Calculated maximum gap near the Fermi level and maximum atomic spin moment of point defects in crystals that contain chlorine

The table below lists the maximum gap near the Fermi level and maximum atomic spin moment of 9 point defects in crystals that contain chlorine, all calculated with r2SCAN in GPAW.

```
crystal,crystal structure,defect,max. gap near the Fermi level (eV),max. spin moment of an atom (μB)
Li3BrCl2,Immm,"Se-doped, cell of 30 atoms",4.5,0.34
SrCl2,fluorite,"Ag-doped, cell of 24 atoms",4.5,0.24
CsSrCl3,Cmcm,"Cl vacancy (4-fold site), cell of 29 atoms",4.3,0.03
SrClF,P4/nmm,"Se-doped, cell of 24 atoms",4.2,0.36
CaCl2,Pnnm,"Cl vacancy, cell of 23 atoms",4.0,0.03
LuYCl6,P-6,"Cl vacancy (next to 8 Cl, 2 Lu and 1 Y), cell of 23 atoms",3.6,0.11
CdCl2,–,"Cl vacancy, sheet, cell of 35 atoms",2.7,0.05
NaAgCl2,P3m1,11.1% Cd,1.6,0.25
KFeCl4,P2_1/c,"Se-doped, cell of 24 atoms",0.9,3.85
```

One looks in vain here for a clear link between the maximum gap near the Fermi level and the maximum atomic spin moment.